For 7 crystals of two elements, the Debye temperature, elastic constant C33 and elastic constant C13 were computed with PBE+D4, using CP2K. The results are given in the table.

| crystal | elastic Debye temperature (K) | C33 (GPa) | C13 (GPa) |
|---|---|---|---|
| CuI (wurtzite) | 177.30 | 83.15 | 27.21 |
| CuCl (wurtzite) | 192.57 | 87.09 | 42.75 |
| InP (wurtzite) | 288.08 | 127.79 | 35.51 |
| AlP (wurtzite) | 541.99 | 179.26 | 43.44 |
| MgH2 (rutile) | 751.67 | 128.79 | 25.08 |
| BP (wurtzite) | 1088.44 | 478.29 | 21.04 |
| SiC (R-3m) | 1103.85 | 515.60 | 42.26 |

The Debye temperature and the elastic constant C33 tend to go together in this table: a higher Debye temperature usually comes with a higher elastic constant C33. Compare MgH2 with AlP. Although MgH2 has the higher Debye temperature (751.67 K versus 541.99 K), its elastic constant C33 of 128.79 GPa is lower than the 179.26 GPa of AlP. SiC has the highest Debye temperature in the table (1103.85 K), and CuI the lowest (177.30 K).